Calculated formation energy, volume per atom, minimum direct gap and density for crystals of two elements

The table lists the formation energy, volume per atom, minimum direct gap and density of 11 crystals of two elements. I calculated all values with r2SCAN in GPAW 26.7.0.

| crystal | structure | formation energy (eV/atom) | volume per atom (Å³) | minimum direct gap (eV) | density (g/cm³) |
|---|---|---|---|---|---|
| BaF2 | fluorite | -4.1473 | 19.99 | 7.4 | 4.856 |
| SrCl2 | fluorite | -2.8561 | 28.47 | 6.0 | 3.082 |
| BaH2 | Pnma | -0.6272 | 18.53 | 3.8 | 4.161 |
| ZnS | zinc blende | -1.0093 | 19.45 | 2.7 | 4.159 |
| SiSe2 | P6_222 | -0.2256 | 31.75 | 1.3 | 3.243 |
| FeP2 | Pnnm | -0.4168 | 12.65 | 0.9 | 5.154 |
| CuI | Cmcm | -0.0330 | 25.54 | 0.8 | 6.192 |
| In3Ru | P4_2/mnm | -0.2524 | 22.42 | 0.8 | 8.250 |
| Si5Ge3 | P-43m | 0.0182 | 21.14 | 0.7 | 3.518 |
| Si3Sn | P-4m2 | 0.1215 | 23.43 | 0.7 | 3.596 |
| InSe | I4/mcm | -0.5647 | 28.06 | 0.2 | 5.734 |

In this set, BaF2 has the largest minimum direct gap and InSe the smallest minimum direct gap, with values of 7.4 eV and 0.2 eV. The formation energy and the minimum direct gap tend to move in opposite directions in this set. An exception to this is CuI. Its formation energy (-0.0330 eV/atom) is higher than that of InSe (-0.5647 eV/atom), yet its minimum direct gap (0.8 eV) is larger than the 0.2 eV of InSe.